The following table contains calculated mean nearest-neighbour distance and density for 9 crystals of space group Immm. The calculations were done with r2SCAN in VASP 6.6.1. The column with the mean atomic mass is determined by the formula of each crystal rather than by the calculations.

| crystal | mean nearest-neighbour distance (Å) | density (g/cm³) | mean atomic mass (u) |
|---|---|---|---|
| ZnPb2S3 | 2.6807 | 6.9 | 95.99 |
| Ti2SiGe | 2.6149 | 5.3 | 49.11 |
| AlRu3 | 2.5160 | 10.1 | 82.55 |
| Sr2PbO3 | 2.3207 | 6.8 | 71.74 |
| ScIn2N3 | 2.2851 | 7.1 | 52.77 |
| Hf2SN2 | 2.2224 | 8.4 | 83.41 |
| BaMg2O3 | 2.1490 | 4.9 | 38.99 |
| Sc2TaNbO8 | 1.9964 | 5.7 | 40.98 |
| SiPb3O8 | 1.9397 | 8.7 | 64.81 |

Of the crystals in the table, AlRu3 has the highest density (10.1 g/cm³) and BaMg2O3 the lowest (4.9 g/cm³). Looking at the densities and mean atomic masses together, a higher density is mostly accompanied by a higher mean atomic mass. The tendency does not hold for SiPb3O8 and ZnPb2S3. The density of SiPb3O8 is higher (8.7 g/cm³, against 6.9 g/cm³ for ZnPb2S3). Its mean atomic mass is lower (64.81 u, against 95.99 u). I attribute the lower density of ZnPb2S3 to the space its atoms occupy. Its volume per atom is 23.14 Å³, while that of SiPb3O8 is 12.43 Å³, and this difference more than offsets the higher mean atomic mass of ZnPb2S3.